## Ionisation energy, electron affinity and surface energy for a set of films that contain selenium

For 16 films that contain selenium, the table gives the ionisation energy, electron affinity and surface energy. The calculations used r2SCAN as implemented in VASP.

```
crystal             crystal structure    film  ionisation energy (eV)  electron affinity (eV)  surface energy (J/m²)
KHgSe(001)                       C2/m  21.7 Å                   3.410                     2.4                   0.17
Tl3AsSe3(11-20)                   R3m   4.9 Å                   4.634                     2.6                   0.23
Pb2SeS(100)                    Pmn2_1   4.3 Å                   4.965                     3.1                   0.21
CdPbTeSe(11-20)                   R3m   4.3 Å                   5.324                     3.3                   0.17
Sn4PbSe5(110)                  I4/mmm  12.0 Å                   4.232                     3.4                   0.07
Li3AlGa2Se3S3(010)                 Cm  11.0 Å                   6.023                     3.5                   0.10
PbSe(001)                   rock salt  15.5 Å                   4.613                     3.6                   0.24
BeCd4Te3Se2(010)                   Cm   8.6 Å                   5.782                     3.8                   0.28
SnSe(110)                   rock salt  12.6 Å                   4.530                     3.8                   0.17
MgPbSeS(11-20)                  P-6m2   9.9 Å                   5.328                     3.9                   0.44
Cd5Se2S3(100)                   I-4m2   8.4 Å                   6.069                     4.2                   0.41
Cd3Se2S(100)                    I-4m2   8.6 Å                   6.041                     4.2                   0.38
CdSe(110)                 zinc blende   8.8 Å                   6.000                     4.2                   0.35
AlCdAsSe(11-20)                   R3m   6.2 Å                   5.634                     4.2                   0.59
ZnIn2Se4(101)                   I-42m  10.2 Å                   6.032                     4.6                   0.51
GaCuSe2(110)                    I-42d   5.9 Å                   5.510                     4.6                   0.41
```

In general, a larger electron affinity goes with a higher surface energy, with some exceptions. The tendency does not hold for Li3AlGa2Se3S3(010) and Tl3AsSe3(11-20). Although the electron affinity of Li3AlGa2Se3S3(010) is larger (3.5 eV against 2.6 eV), its surface energy is lower (0.10 J/m² against 0.23 J/m²).